## Estimated Vickers hardness, elastic constant C44, elastic constant C33 and density across crystals that contain arsenic

This data set contains 7 crystals that contain arsenic. For each, the unnamed code with PBEsol provides the calculated estimated Vickers hardness, elastic constant C44, elastic constant C33 and density.

```json
[
  {"crystal": "GaIn2As2N", "structure": "I-4m2", "estimated Vickers hardness (GPa)": 5.1, "C44 (GPa)": 43.5, "C33 (GPa)": 102.5, "density (g/cm³)": 5.9},
  {"crystal": "AlGa2In2As5", "structure": "I-4m2", "estimated Vickers hardness (GPa)": 5.2, "C44 (GPa)": 44.0, "C33 (GPa)": 94.9, "density (g/cm³)": 5.2},
  {"crystal": "In6AsPN4", "structure": "P3m1", "estimated Vickers hardness (GPa)": 5.6, "C44 (GPa)": 29.1, "C33 (GPa)": 169.9, "density (g/cm³)": 6.3},
  {"crystal": "AlGa3InAs5", "structure": "R3m", "estimated Vickers hardness (GPa)": 5.6, "C44 (GPa)": 33.0, "C33 (GPa)": 133.3, "density (g/cm³)": 5.1},
  {"crystal": "GaAl3As4", "structure": "P3m1", "estimated Vickers hardness (GPa)": 5.9, "C44 (GPa)": 31.6, "C33 (GPa)": 148.9, "density (g/cm³)": 4.1},
  {"crystal": "Ga3AlAs4", "structure": "P-4m2", "estimated Vickers hardness (GPa)": 6.4, "C44 (GPa)": 53.8, "C33 (GPa)": 108.8, "density (g/cm³)": 4.9},
  {"crystal": "Ga5AsP3N", "structure": "R3m", "estimated Vickers hardness (GPa)": 7.0, "C44 (GPa)": 44.4, "C33 (GPa)": 184.3, "density (g/cm³)": 4.7}
]
```

The table's highest density belongs to In6AsPN4 (6.3 g/cm³), its lowest to GaAl3As4 (4.1 g/cm³). Crystals with a higher estimated Vickers hardness mostly have a lower density.

In6AsPN4 and AlGa2In2As5 run against this tendency: In6AsPN4 has the higher estimated Vickers hardness (5.6 GPa against 5.2 GPa), yet its density is higher (6.3 g/cm³ against 5.2 g/cm³). Averaged over the 4 crystals that contain indium, the density comes to 5.6 g/cm³. The other crystals give a mean of 4.6 g/cm³.